In VASP 6.6.1, with rSCAN, the volume per atom and effective electron mass were calculated for 8 crystals of two elements, and the table reports the results.

```
crystal            volume per atom (Å³)  electron mass (mₑ)
Sn3N4 (P6_3/m)                     16.6               0.109
K3Sb (P6_3/mmc)                    43.3               0.150
ZnO (zinc blende)                  11.8               0.179
Ge3N4 (P6_3/m)                     12.3               0.257
Mg2C3 (Pnnm)                       12.4               0.465
SiO2 (R32)                         15.9               0.573
RuAs2 (Pnnm)                       16.9               0.727
HfO2 (rutile)                      12.3               0.765
```

The volume per atom gives no clear indication of the effective electron mass here.